Calculations with MACE-MPA-0 in MACE 0.3.16 supply the mean nearest-neighbour distance and surface energy of the 14 films with (101) faces gathered in the following table.

```
crystal,crystal structure,film,mean nearest-neighbour distance (Å),surface energy (J/m²)
BeO(101),P4_2/mnm,9.3 Å,1.57,1.773
IrO2(101),rutile,12.9 Å,1.96,1.737
HfO2(101),P4_2/nmc,11.9 Å,2.07,1.007
AgO(101),P4_2/mmc,8.3 Å,2.10,0.403
LaCo2Ge2(101),I4/mmm,3.8 Å,2.30,1.347
Bi2SeO2(101),I4/mmm,7.5 Å,2.35,0.353
Bi2TeO2(101),I4/mmm,7.7 Å,2.39,0.393
CuRh2(101),I4/mcm,9.1 Å,2.49,1.512
CsMn2P2(101),I4/mmm,11.1 Å,2.51,0.810
WSi2(101),I4/mmm,14.9 Å,2.57,2.242
Zr2Si(101),I4/mcm,10.3 Å,2.72,1.894
Zr2Ga(101),I4/mcm,10.5 Å,2.80,1.631
PdPb2(101),I4/mcm,11.3 Å,2.89,0.494
Th2Al(101),I4/mcm,4.5 Å,3.01,1.149
```

Within this set, knowing the mean nearest-neighbour distance gives no clear indication of the surface energy. Between Bi2SeO2(101) and WSi2(101) lies the full spread in surface energy, from 0.353 J/m² to 2.242 J/m².